**Calculated change in volume per atom, distance to the site's neighbours, maximum atomic spin moment and substitution energy of point defects in crystals that contain silicon**

This table holds the change in volume per atom, distance to the site's neighbours, maximum atomic spin moment and substitution energy of 9 point defects in crystals that contain silicon. All values were computed in VASP at the PBEsol level.

```
crystal    crystal structure                                                               defect  change in volume (%)  mean distance to neighbours (Å)  max. spin moment of an atom (μB)  substitution energy (eV)
Ni3Si             Cu3Au type                                           Mn-doped, cell of 32 atoms                   0.7                            2.471                             2.767                       0.6
Pt2Si                   Fmmm  Fe-doped, +1.2% biaxial strain in the (110) plane, cell of 24 atoms                  -0.4                            2.664                             0.636                       1.2
SiC                       Cm                                           Sb-doped, cell of 32 atoms                   2.5                            2.182                             0.135                       4.0
Mg2SiGeN4               P2_1                                           Ga-doped, cell of 32 atoms                   1.9                            1.922                             0.138                       4.2
Si2GeN4                   Cc                                           Bi-doped, cell of 28 atoms                   4.9                            2.155                             0.160                       4.7
Al2SiO5                 Pnma                                            N-doped, cell of 32 atoms                   1.1                            1.708                             0.516                       5.2
SiO2                      P1                                            N-doped, cell of 24 atoms                   0.3                            1.724                             0.538                       5.3
Si3N4                   P31c                                           Sb-doped, cell of 28 atoms                   4.8                            2.033                             0.221                       6.6
KAlSiO4                 P31c                                           In-doped, cell of 42 atoms                   4.4                            2.009                             0.127                       7.9
```

Of the crystals in the table, Mn-doped Ni3Si has the largest maximum atomic spin moment, 2.767 μB, and In-doped KAlSiO4 the smallest, 0.127 μB. As a tendency, the crystals with the larger changes in volume per atom are those with the smaller maximum atomic spin moments, with some exceptions. Compare Bi-doped Si2GeN4 and Sb-doped SiC: the change in volume per atom is 4.9 % for Bi-doped Si2GeN4 and 2.5 % for Sb-doped SiC, while the maximum atomic spin moment is 0.160 μB and 0.135 μB. So here the larger change in volume per atom goes with the larger maximum atomic spin moment. The energies listed are for neutral defects, where atoms are exchanged with the pure elements.